**Films that contain nickel compared by density of states near the Fermi level and work function**

We calculate the density of states near the Fermi level and work function of 8 films that contain nickel. We use r2SCAN+rVV10 and run the calculations in VASP. The table below shows the results. The crystal structures come from an earlier relaxation with PBE.

```
crystal          crystal structure                     film  DOS within 0.2 eV of the Fermi level (states/eV per atom)  work function (eV)
Mg2Ni7S6(10-11)                  –  12 Å, Mg at the surface                                                        0.5                 4.5
NiSb2(001)                    Pnnm                    5.8 Å                                                        0.5                 4.7
CoNiSiGe(100)                 P2_1                   13.7 Å                                                        0.5                 4.7
Ni3S2(10-11)                     –  12 Å, Ni at the surface                                                        0.5                 4.7
Al2Ni7S6(10-11)                  –  12 Å, Al at the surface                                                        0.5                 5.3
NiTe2(10-10)             CdI2 type                   16.6 Å                                                        0.5                 4.9
Ga2Ni7S6(10-11)                  –  12 Å, Ga at the surface                                                        0.5                 4.4
Ni2SiGe(100)                  P2_1                    4.7 Å                                                        0.4                 4.7
```

The work function of Al2Ni7S6(10-11) is 5.3 eV. This is the largest value here. The smallest value belongs to Ga2Ni7S6(10-11), at 4.4 eV. We find no clear link between the density of states near the Fermi level and the work function in these crystals.